# Volume per atom, formation energy and density of states near the Fermi level of crystals of space group I4_1/amd

The table below lists the volume per atom, formation energy and density of states near the Fermi level of 6 crystals of space group I4_1/amd. All values were calculated with r2SCAN+rVV10 in the unnamed code.

```
crystal  volume per atom (Å³)  formation energy (eV/atom)  DOS within 0.2 eV of the Fermi level (states/eV per atom)
HfCuN2                   11.3                       -0.90                                                      0.316
TiB                      10.5                       -0.89                                                      0.470
NiO2                      9.7                       -0.69                                                      0.532
MoB                      10.2                       -0.54                                                      0.311
MnB                       8.3                       -0.51                                                      0.294
WB                       10.3                       -0.39                                                      0.276
```

Crystals with a higher density of states near the Fermi level tended to have a lower formation energy. The trend was broken by NiO2 and HfCuN2: although the density of states near the Fermi level of NiO2 (0.532 states/eV per atom) was higher than that of HfCuN2 (0.316 states/eV per atom), its formation energy (-0.69 eV/atom) was higher than that of HfCuN2 (-0.90 eV/atom).